**Mean nearest-neighbour distance and minimum direct gap across films that contain rubidium**

The table below lists the mean nearest-neighbour distance and minimum direct gap of 11 films that contain rubidium, calculated with r2SCAN in VASP.

<table>
<tr><th>crystal</th><th>crystal structure</th><th>film</th><th>mean nearest-neighbour distance (Å)</th><th>minimum direct gap (eV)</th></tr>
<tr><td>Rb2CO3(10-11)</td><td>P6_3/mcm</td><td>6.1 Å</td><td>1.7739</td><td>3.000</td></tr>
<tr><td>Rb2SiF6(110)</td><td>Fm-3m</td><td>6.1 Å</td><td>1.9564</td><td>7.662</td></tr>
<tr><td>RbO(100)</td><td>Immm</td><td>6.2 Å</td><td>2.1517</td><td>1.279</td></tr>
<tr><td>RbBSe3(001)</td><td>P2_1/c</td><td>11.9 Å</td><td>2.3219</td><td>1.889</td></tr>
<tr><td>RbKS3(100)</td><td>Cmc2_1</td><td>11.0 Å</td><td>2.5208</td><td>1.751</td></tr>
<tr><td>Rb2SnBr6(111)</td><td>Fm-3m</td><td>6.1 Å</td><td>2.8342</td><td>2.193</td></tr>
<tr><td>RbAuI3(010)</td><td>C2/m</td><td>11.8 Å</td><td>2.8510</td><td>1.006</td></tr>
<tr><td>Rb2PtI6(111)</td><td>Fm-3m</td><td>12.9 Å</td><td>2.9589</td><td>0.909</td></tr>
<tr><td>Rb2S(111)</td><td>antifluorite</td><td>9.0 Å</td><td>3.3649</td><td>2.374</td></tr>
<tr><td>RbBr(110)</td><td>rock salt</td><td>7.4 Å</td><td>3.4114</td><td>4.273</td></tr>
<tr><td>RbKIBr(110)</td><td>P4/mmm</td><td>13.8 Å</td><td>3.4631</td><td>4.729</td></tr>
</table>

Sorting the crystals by mean nearest-neighbour distance does not bring any clear order into the minimum direct gap.